### Crystals of space group I4mm: calculated density and volume per atom

The following table reports calculated density and volume per atom for 7 crystals of space group I4mm, obtained with PET-OMAD-S in UPET 0.3.1. The column for the mean atomic mass contains values derived from the chemical formulae, not from the calculations.

| crystal | density (g/cm³) | volume per atom (Å³) | mean atomic mass (u) |
|---|---|---|---|
| ZnPb2TeS2 | 6.8 | 27.47 | 111.9 |
| SrMg2AlIn | 3.5 | 26.13 | 55.6 |
| ZrHf3Si4Se2S2 | 7.8 | 17.01 | 80.1 |
| Ti3NbGe2 | 6.6 | 15.90 | 63.6 |
| Ba3SrZr2Nb2O12 | 6.3 | 13.96 | 53.0 |
| GaCuRu | 10.1 | 12.86 | 78.1 |
| ZrHf2CN2 | 11.5 | 11.80 | 81.4 |

Values of the density span the interval between 3.5 g/cm³, found for SrMg2AlIn, and 11.5 g/cm³, found for ZrHf2CN2. A higher density is, for most of the crystals, accompanied by a higher mean atomic mass. This trend is not without exceptions. GaCuRu has a higher density than ZnPb2TeS2 (10.1 g/cm³ against 6.8 g/cm³), yet its mean atomic mass is lower (78.1 u against 111.9 u). ZnPb2TeS2 has the heavier atoms, yet it is less dense than GaCuRu. The reason is the volume per atom, 27.47 Å³ for ZnPb2TeS2 and 12.86 Å³ for GaCuRu, which rises by more than the mass does, and density is simply the mean atomic mass divided by this volume.